## Band gap, formation energy and volume per atom of crystals that contain cadmium

This table reports calculated band gap, formation energy and volume per atom for 7 crystals that contain cadmium. The calculations used vdW-DF3-opt1 in Quantum ESPRESSO.

```
crystal,structure,band gap (eV),formation energy (eV/atom),volume per atom (Å³)
CdSn4Te5,I4,0.00,-0.31,30.90
Cd2TeSe,P4/nmm,0.00,-0.35,24.98
CdSe,P3_221,0.31,-0.49,24.48
CdSn4S5,I4,0.22,-0.59,23.54
InCd2CuS4,I-42m,0.18,-0.63,22.85
ZnInCdCuS4,I-4,0.44,-0.69,21.41
ZrCdN2,P3m1,1.26,-0.92,13.80
```

The ranking by volume per atom coincides with the ranking by formation energy for every crystal in the table.